### Calculated layer spacing, mean nearest-neighbour distance and interlayer binding energy for sheets that contain sulfur

Here are 6 sheets that contain sulfur. For each I give the layer spacing, mean nearest-neighbour distance and interlayer binding energy as I calculated them at the PBE+D3(BJ) level with Quantum ESPRESSO 7.5.

| crystal | form | layer spacing (Å) | mean nearest-neighbour distance (Å) | binding energy of the two layers (J/m²) |
|---|---|---|---|---|
| SnS2 | parallel, S over S | 6.58 | 2.58 | 0.19 |
| In2SeS | turned 180°, S over Se | 8.93 | 2.60 | 0.19 |
| InS | parallel, S over a hollow | 8.06 | 2.53 | 0.29 |
| B2TeS2 | parallel, S over S | 10.00 | 2.05 | 0.32 |
| Ga2SeS | turned 180°, S over a hollow | 7.79 | 2.41 | 0.29 |
| BeSiCS | turned 180°, S over S | 6.07 | 1.89 | 0.38 |

I see a general trend: a higher interlayer binding energy usually comes with a smaller mean nearest-neighbour distance.